Computed distance to the site's neighbours and change in volume per atom for point defects in crystals that contain copper

The table lists the distance to the site's neighbours and change in volume per atom of 13 point defects in crystals that contain copper. All values were calculated with EAM in LAMMPS 22 Jul 2025.

| crystal | crystal structure | defect | mean distance to neighbours (Å) | change in volume (%) |
|---|---|---|---|---|
| Cu | fcc | Pb-doped, cell of 27 atoms | 2.6756 | 4.94 |
| CoNiCu2 | Cm | Al-doped, cell of 24 atoms | 2.5695 | 1.50 |
| Co2Cu | P2/m | 8.33% Pd | 2.5595 | 0.94 |
| MgCu2 | cubic Laves | Pt-doped, cell of 24 atoms | 2.5164 | 0.58 |
| CuAu3 | Cmmm | 12.5% Pt | 2.8174 | 0.51 |
| Co3Ni2Cu | P-3m1 | 16.7% Fe | 2.5085 | 0.23 |
| TiCu4W | F-43m | 25% Ta | 2.8633 | 0.18 |
| CoCu2 | I4/mmm | 5.56% Fe | 2.5378 | 0.04 |
| Co2Cu3 | R-3m | 7.14% Ni | 2.5324 | -0.06 |
| Co3Cu | P-6m2 | 8.33% Ni | 2.5069 | -0.06 |
| Al4CuPt3 | R3 | Co-doped, cell of 32 atoms | 2.5922 | -0.12 |
| Al2Cu | antifluorite | 12.5% Co | 2.5320 | -0.15 |
| CuAu7 | Fm-3m | 14.3% Ni | 2.8076 | -4.44 |

We find no clear link between the change in volume per atom and the distance to the site's neighbours here. Of all entries, TiCu4W with 25% Ta has the largest distance to the site's neighbours (2.8633 Å). Co3Cu with 8.33% Ni has the smallest (2.5069 Å). Averaged over the 6 crystals that contain cobalt, the distance to the site's neighbours is 2.5358 Å. The other crystals average 2.6864 Å.